Table of work function and density of states near the Fermi level across films that contain tantalum

For 15 films that contain tantalum we calculated the work function and density of states near the Fermi level with PBE, using CP2K 2026.2. The results are collected in the table below. The structures used here were first relaxed with PBEsol. The tabulated values were then calculated on those fixed structures.

| crystal | crystal structure | film | work function (eV) | DOS within 0.2 eV of the Fermi level (states/eV per atom) |
|---|---|---|---|---|
| TiTaAl2(110) | Pmmm | 6.9 Å | 4.53 | 1.03 |
| TaCu4Ag2Sn(100) | – | 9 Å, Ta at the surface | 4.76 | 0.65 |
| TaVC(11-20) | P3m1 | 7.5 Å | 3.52 | 0.76 |
| Ta2NbN3(10-10) | P-62m | 4.5 Å | 4.66 | 0.97 |
| Hf2TaC3(001) | I4/mmm | 6.8 Å | 3.52 | 0.24 |
| TaSi2(0001) | – | 9 Å, Ta at the surface | 4.31 | 0.74 |
| TiTaMoSi2Ge(100) | – | 8 Å, Ti at the surface | 3.43 | 0.67 |
| Ta4N5(001) | I4/m | 6.4 Å | 2.82 | 0.32 |
| Ti2TaWN2(110) | P4mm | 4.3 Å | 3.75 | 0.75 |
| ZrTa4C5(100) | C2/m | 18.3 Å | 4.45 | 0.32 |
| TaWC(11-20) | P3m1 | 7.7 Å | 3.93 | 0.72 |
| TiTaSi4(110) | F222 | 6.2 Å | 4.37 | 0.65 |
| TiTaSi2Ge2(110) | F222 | 8.4 Å | 4.29 | 0.60 |
| Ta4GaSe8(001) | F-43m | 5.2 Å | 4.66 | 0.65 |
| Ta2NbC3(001) | I4/mmm | 13.3 Å | 3.76 | 0.29 |

There is no clear connection here between work function and density of states near the Fermi level.